For 9 crystals of space group Cmcm I ran MACE-MPA-0 calculations in MACE. The table gives the resulting volume per atom and formation energy. The mean atomic mass is not a calculated result. It follows from the formula.

```
crystal   mean atomic mass (u)  volume per atom (Å³)  formation energy (eV/atom)
TlPbI3                  158.46                43.793                       -0.82
CaTi2O4                  28.54                11.023                       -3.11
SrLuCuS3                 70.39                21.063                       -1.69
ZrTiGe                   70.57                18.328                       -0.67
Al2Ni                    37.55                13.288                       -0.36
SrSnO3                   50.87                13.752                       -2.32
CdAgPO4                  45.04                13.106                       -1.67
RbClO4                   30.82                20.570                       -0.83
ZrCoH3                   30.64                 7.848                       -0.47
```

Of all entries, Al2Ni has the highest formation energy (-0.36 eV/atom) and CaTi2O4 the lowest (-3.11 eV/atom). There is no obvious link between the formation energy and the mean atomic mass in these data. Mean formation energy: -1.98 eV/atom for the 4 crystals that contain oxygen, -0.80 eV/atom for the rest.